We start with 15 crystals of space group Amm2. Their density and volume per atom were calculated with PBEsol in GPAW, and the table shows the results.

| crystal | density (g/cm³) | volume per atom (Å³) |
|---|---|---|
| CsRbCu2S4 | 3.0 | 32.7 |
| Ca4Mg7Zn | 2.1 | 26.4 |
| GeSnTeSe | 6.3 | 26.2 |
| La2IrSn4 | 8.6 | 26.0 |
| Si5Ge2Sn | 3.8 | 22.3 |
| GaB3Sb4 | 6.0 | 20.3 |
| Zn4AlGa7 | 6.0 | 17.8 |
| Cu2BrCl | 5.9 | 17.2 |
| In2Cu3Ge | 8.4 | 16.2 |
| TiAl4W | 6.2 | 15.2 |
| Fe4Ge7Sn | 8.2 | 14.3 |
| NaNbO3 | 4.4 | 12.3 |
| Hf3TiO8 | 9.2 | 10.6 |
| FeCo2Mo3B3 | 9.0 | 10.1 |
| CoAuB2 | 11.5 | 10.0 |

The volume per atom ranges from 10.0 Å³ for CoAuB2 up to 32.7 Å³ for CsRbCu2S4. As a rule, though not without exceptions, the crystals whose density is higher have a smaller volume per atom. Look at La2IrSn4 and NaNbO3 to see that the rule is not strict: La2IrSn4 has a higher density (8.6 g/cm³ against 4.4 g/cm³), but a larger volume per atom (26.0 Å³ against 12.3 Å³). La2IrSn4 has the larger volume per atom, yet it is denser than NaNbO3. The reason lies in the mass: the atoms of La2IrSn4 weigh 135.0 u on average, those of NaNbO3 only 32.8 u. Since density is mean atomic mass over volume per atom, this difference in mass decides the comparison. Comparing GeSnTeSe with Cu2BrCl gives another counterexample. The density of GeSnTeSe, at 6.3 g/cm³, is higher than the 5.9 g/cm³ of Cu2BrCl, whereas its volume per atom, at 26.2 Å³, is larger than the 17.2 Å³ found for Cu2BrCl. Even with more volume per atom, GeSnTeSe ends up denser than Cu2BrCl. Its atoms have a mean mass of 99.5 u, compared with 60.6 u for Cu2BrCl. As density is the ratio of mean atomic mass to volume per atom, the larger mass of GeSnTeSe explains the result. Compare GeSnTeSe and TiAl4W. Their density is very similar, 6.3 g/cm³ against 6.2 g/cm³, while the volume per atom is 26.2 Å³ for GeSnTeSe and 15.2 Å³ for TiAl4W. The 3 crystals that contain boron have a mean volume per atom of 13.5 Å³, while the rest average 19.8 Å³.